### Substitution energy and gap between filled and empty levels of germanium-doped crystals that contain oxygen

For 10 germanium-doped crystals that contain oxygen, we worked out the substitution energy and gap between filled and empty levels. The method was PBEsol, and the program was the unnamed code. The table shows the values.

| crystal | crystal structure | defect | substitution energy (eV) | gap between filled and empty levels (eV) |
|---|---|---|---|---|
| PbTiO3 | P4mm | Ge-doped, cell of 40 atoms | 0.48 | 1.539 |
| Ba2In2O5 | Ima2 | Ge-doped, cell of 36 atoms | 0.31 | 0.000 |
| Y2O3 | C2/m | Ge-doped, cell of 45 atoms | 9.77 | 0.303 |
| BaTiO3 | P4mm | Ge-doped, cell of 30 atoms | 9.12 | 0.287 |
| Sr4SnO6 | R-3c | Ge-doped, cell of 44 atoms | -0.21 | 3.014 |
| SrTiO3 | I4/mcm | Ge-doped, cell of 40 atoms | 4.38 | 2.030 |
| SbO2 | C2/c | Ge-doped, cell of 36 atoms | 1.10 | 0.679 |
| InGaZnO4 | R3m | Ge-doped, cell of 28 atoms | 1.55 | 0.000 |
| LaBiTeO2 | I4mm | Ge-doped, cell of 25 atoms | 0.97 | 0.000 |
| AlGaO3 | R3c | Ge-doped, cell of 40 atoms | 5.89 | 0.000 |

For these crystals, the substitution energy does not follow the gap between filled and empty levels in any clear way. The defect energies are for neutral defects. Atoms are exchanged with the pure elements.